# Computed volume per atom, formation energy and maximum atomic spin moment of crystals of space group I4/mmm that contain fluorine

For 10 crystals of space group I4/mmm that contain fluorine, we calculated the volume per atom, formation energy and maximum atomic spin moment with PBE+U, using VASP. The results are given below. No calculation enters the mean atomic mass, which is fixed by the chemical formula. Calculations of this kind do not show whether all of these crystals can be made, and some exist only on paper.

```
crystal     volume per atom (Å³)  formation energy (eV/atom)  max. spin moment of an atom (μB)  mean atomic mass (u)
Rb4VCu3F12                 15.33                      -2.585                               1.9                    41
Sr3Ni2O5F2                 13.46                      -2.500                               1.5                    42
Cs2FeF4                    20.40                      -2.835                               3.8                    57
Na3Ni2F7                   12.97                      -2.632                               1.8                    27
KNa2Fe2F7                  14.51                      -2.779                               3.8                    27
VCr3F12                    14.80                      -3.074                               2.9                    27
CsK2Ni2F7                  15.56                      -2.684                               1.8                    38
KNa2Mn2F7                  15.21                      -2.949                               4.7                    27
Ni3MoF12                   15.24                      -2.276                               1.9                    31
Rb2KFe2F7                  16.69                      -2.832                               3.8                    38
```

- A larger maximum atomic spin moment is, in most cases, accompanied by a lower formation energy.
- Rb4VCu3F12 departs from this trend. Its maximum atomic spin moment is larger than that of CsK2Ni2F7 (1.9 μB against 1.8 μB), yet its formation energy is higher (-2.585 eV/atom against -2.684 eV/atom).
- Of the crystals in the table, KNa2Mn2F7 has the largest maximum atomic spin moment (4.7 μB) and Sr3Ni2O5F2 the smallest maximum atomic spin moment (1.5 μB).